This table contains calculated band gaps for 12 crystals of three elements. Method: HSE03. Program: the unnamed code. Lattice parameters and atomic positions come from an earlier relaxation with PBE+D3(BJ). The mean atomic mass derives from the composition alone and was not part of the calculations.

```
crystal,structure,band gap (eV),mean atomic mass (u)
HfSeS,P2/m,0.92,96.51
LaIO,P4/nmm,4.29,93.94
WMo3S8,Cm,1.17,60.68
W3MoO8,Imm2,1.16,64.62
VSbC2,R3m,0.19,49.18
TaSbC2,R3m,1.01,81.68
Sc2SeS2,P-3m1,1.61,46.60
ZrVS4,P-6m2,0.00,45.07
GaTlS2,P-6m2,0.85,84.56
Ta2Se3S,P3m1,0.00,105.15
Y2SeS2,P-3m1,2.02,64.18
ReMo3S8,P-6m2,0.00,60.88
```

In this set, the band gap shows no clear dependence on the mean atomic mass.